This entry recorded the defect formation energy and density of states near the Fermi level of 8 point defects in crystals that contain gold. All values were calculated at the r2SCAN level with the unnamed plane-wave code.

```
crystal      crystal structure                                                                   defect  defect formation energy (eV)  DOS within 0.4 eV of the Fermi level (states/eV per atom)
Ga2InAu2              P6_3/mmc                                      Au-on-In antisite, cell of 30 atoms                          0.87                                                      0.327
ThAu2                   P6/mmm                                        He interstitial, cell of 37 atoms                          2.07                                                      0.619
SrGa2Au2                P4/nmm                               Au vacancy (4-fold site), cell of 29 atoms                          1.13                                                      0.437
Cu8Ag3AuSn4                 Cm  Au-on-Ag antisite (next to 2 Ag, 1 Au, 5 Cu and 4 Sn), cell of 32 atoms                         -0.22                                                      0.275
AuO                       C2/c                               Au vacancy (next to 4 O), cell of 31 atoms                          1.64                                                      0.295
ThAl2Au2                P4/nmm                                      Au-on-Th antisite, cell of 30 atoms                          3.95                                                      0.404
AuSn4                     C2/c                                        Sn interstitial, cell of 31 atoms                          1.72                                                      0.403
CaAu2Ge2                I4/mmm                                         H interstitial, cell of 26 atoms                          0.62                                                      0.295
```

The He interstitial in ThAu2 showed the highest density of states near the Fermi level in the table (0.619 states/eV per atom), while the lowest density of states near the Fermi level, 0.275 states/eV per atom, was found for the Au-on-Ag antisite in Cu8Ag3AuSn4. The table showed a tendency for crystals of higher defect formation energy to have a higher density of states near the Fermi level. An exception was the Sn interstitial in AuSn4: its defect formation energy of 1.72 eV was higher than the 1.13 eV of the Au vacancy in SrGa2Au2, yet its density of states near the Fermi level, 0.403 states/eV per atom, was lower than that of the Au vacancy in SrGa2Au2, 0.437 states/eV per atom.

The energies listed were for neutral defects, where atoms were exchanged with the pure elements.